## Minimum direct gap and formation energy of crystals of two elements

Calculated values of the minimum direct gap and formation energy for 10 crystals of two elements are summarized below. The calculations used PBE as implemented in ABINIT.

```
crystal          minimum direct gap (eV)  formation energy (eV/atom)
ReP3 (Pnma)                         0.24                     −0.3523
Si9Ge (R3m)                         1.33                      0.0073
Ge3N4 (P6_3/m)                      1.87                     −0.0288
ZnS (P6_3mc)                        2.03                     −0.8188
TiO2 (Pnma)                         3.20                     −3.0432
MgO (P6_3/mmc)                      3.30                     −2.6350
MgO (wurtzite)                      3.42                     −2.6009
KBr (rock salt)                     4.31                     −1.8337
AlN (rock salt)                     5.42                     −1.2452
CaF2 (rutile)                       6.78                     −3.9308
```

The values of the minimum direct gap span a range between ReP3, at 0.24 eV, and CaF2, at 6.78 eV. Crystals with a higher formation energy tend to have a smaller minimum direct gap, although the trend is not strict. An example that departs from the trend is AlN. Its formation energy of −1.2452 eV/atom lies above the −3.0432 eV/atom of TiO2, yet its minimum direct gap is larger: 5.42 eV against 3.20 eV.